Here we look at 7 crystals of space group I-42m that contain oxygen. For each one, the volume per atom and lattice parameter c were computed with PET-OMAD-S+D3(BJ), using UPET, and the results are collected in the table.

| crystal | volume per atom (Å³) | c (Å) |
|---|---|---|
| Zr2HfTiO8 | 10.62 | 10.26 |
| TiSn3O8 | 10.80 | 10.56 |
| Na3VO4 | 14.37 | 9.44 |
| ScAl2BiO6 | 9.82 | 7.41 |
| SrCaTi2O6 | 11.15 | 7.76 |
| Zr3TiO8 | 10.68 | 10.29 |
| Hf3TiO8 | 10.50 | 10.24 |

The largest lattice parameter c belongs to TiSn3O8 (10.56 Å), the smallest to ScAl2BiO6 (7.41 Å). For volume per atom and lattice parameter c, this table shows no clear relation.